# Results: transverse speed of sound and shear modulus of crystals that contain copper

Calculated values of transverse speed of sound and shear modulus are given for 14 crystals that contain copper. All calculations were carried out in UPET at the PET-OMat-S+D3(BJ) level.

| crystal | structure | transverse speed of sound (km/s) | shear modulus (GPa) |
|---|---|---|---|
| Al2CuAgTe4 | I-42m | 1.8 | 16.81 |
| AlGaCuAgTe4 | I-4 | 1.8 | 17.55 |
| MgCu2GeTe4 | I-42m | 1.8 | 17.78 |
| Cu2HgSiTe4 | Ama2 | 1.7 | 19.12 |
| CdCu2SiTe4 | Ama2 | 1.8 | 19.59 |
| In2CuAsTe2 | I-4m2 | 1.8 | 19.83 |
| InCuTeS | P1 | 1.9 | 19.85 |
| In2Cu2TeSeS2 | P1 | 1.9 | 20.45 |
| In4Cu4TeSe3S4 | P1 | 2.0 | 21.04 |
| TaCu3SeS3 | R3m | 2.2 | 26.74 |
| ZnAlCuSe3 | Cm | 2.3 | 26.97 |
| GaInCu2O4 | R-3m | 2.4 | 37.08 |
| ScInCu2O4 | R-3m | 2.7 | 38.82 |
| AlInCu2O4 | R-3m | 2.7 | 43.07 |

Of the crystals listed, AlInCu2O4 has the highest shear modulus, 43.07 GPa, and Al2CuAgTe4 has the lowest shear modulus, 16.81 GPa. The transverse speeds of sound roughly follow the shear moduli, with the higher transverse speeds of sound found mostly among the crystals of higher shear modulus. Compare Cu2HgSiTe4 and Al2CuAgTe4: the shear modulus is higher for Cu2HgSiTe4 (19.12 GPa against 16.81 GPa), whereas the transverse speed of sound of Cu2HgSiTe4 is lower (1.7 km/s against 1.8 km/s). This does not follow the tendency. The 3 crystals that contain oxygen have a mean shear modulus of 39.66 GPa, against 20.52 GPa for the rest.